For 9 crystals of four elements we calculated the volume per atom and net spin moment per atom with PBE in VASP, and the table collects those values. Unlike the other values, the mean atomic mass doesn't come from a calculation. The formula fixes it.

```
crystal,structure,volume per atom (Å³),net moment per atom (μB),mean atomic mass (u)
Zr5TiCr4Ga6,Amm2,17.0,0.00,70.64
Nb4V2ZnIr6,R-3m,15.8,0.00,130.17
La3Ni2Pd5As4,C2/m,18.6,0.00,97.56
Ca3Co2Pt2P4,P-3m1,18.6,0.03,68.38
Sr2ZrRuO6,P4/mmm,13.6,0.21,46.35
Al2CoNiRu,I4mm,12.9,0.48,54.53
Mg3Mn2Cd3O8,Pmm2,11.6,0.62,40.50
CoNiCuPd,Pmm2,12.4,0.64,71.90
SrYCo14Ni3,R3m,12.9,1.20,61.98
```

Now compare volume per atom with net spin moment per atom: crystals with a larger volume per atom mostly have a smaller net spin moment per atom. Against the trend, Ca3Co2Pt2P4 has a larger volume per atom than Nb4V2ZnIr6, 18.6 Å³ against 15.8 Å³, and a net spin moment per atom that is larger, 0.03 μB against 0.00 μB. We can write down one more exception with SrYCo14Ni3 and Mg3Mn2Cd3O8. The volume per atom is larger for SrYCo14Ni3, 12.9 Å³ compared with 11.6 Å³ for Mg3Mn2Cd3O8. For net spin moment per atom, though, the value of SrYCo14Ni3, 1.20 μB, is larger than the value of Mg3Mn2Cd3O8, 0.62 μB.